**Distance to the site's neighbours and change in volume per atom of point defects in crystals that contain carbon**

The table contains 14 point defects in crystals that contain carbon together with their distance to the site's neighbours and change in volume per atom, which were calculated with PET-OMat-S in UPET 0.3.1.

| crystal | crystal structure | defect | mean distance to neighbours (Å) | change in volume (%) |
|---|---|---|---|---|
| Ti2CN | R-3m | P-doped, cell of 28 atoms | 2.3189 | 4.095 |
| Si5Ge2C3 | I-4m2 | 10% In | 2.2534 | 3.300 |
| Si6GeC5 | P31m | Sn-doped, cell of 36 atoms | 2.2008 | 2.211 |
| Hf3W3C5 | Cm | 20% B | 2.2587 | 1.985 |
| TiSiC2 | R3m | Zr-doped, cell of 28 atoms | 2.1529 | 1.791 |
| NbSi3C4 | P3m1 | B-doped, cell of 32 atoms | 2.0079 | 1.023 |
| SiGe5C6 | P31m | 20% Al | 2.0139 | 0.886 |
| ZrHfC2 | R-3m | 12.5% F | 2.4441 | 0.723 |
| ZrNb5CN5 | P3m1 | 5% O | 2.2962 | 0.119 |
| SiGe2C | P3m1 | P-doped, cell of 36 atoms | 1.8742 | -0.012 |
| Ge3C | P3m1 | B-doped, cell of 36 atoms | 2.1504 | -0.200 |
| LuB2C2 | P4/mbm | 12.5% N | 1.5300 | -0.339 |
| CaC2 | C2/m | N-doped, cell of 24 atoms | 1.1886 | -0.516 |
| SiC | Imm2 | 12.5% N, −3% biaxial strain in the (110) plane | 1.8855 | -0.927 |

- Crystals with a larger change in volume per atom tended to have a larger distance to the site's neighbours as well.
- Sn-doped Si6GeC5 and ZrHfC2 with 12.5% F went against this. With 2.211 %, Sn-doped Si6GeC5 had a larger change in volume per atom than ZrHfC2 with 12.5% F, which had 0.723 %. Even so, the distance to the site's neighbours of Sn-doped Si6GeC5, 2.2008 Å, was smaller than that of ZrHfC2 with 12.5% F, 2.4441 Å.
- At the top end, the change in volume per atom of P-doped Ti2CN was 4.095 %. At the bottom end was SiC with 12.5% N, with a change in volume per atom of -0.927 %.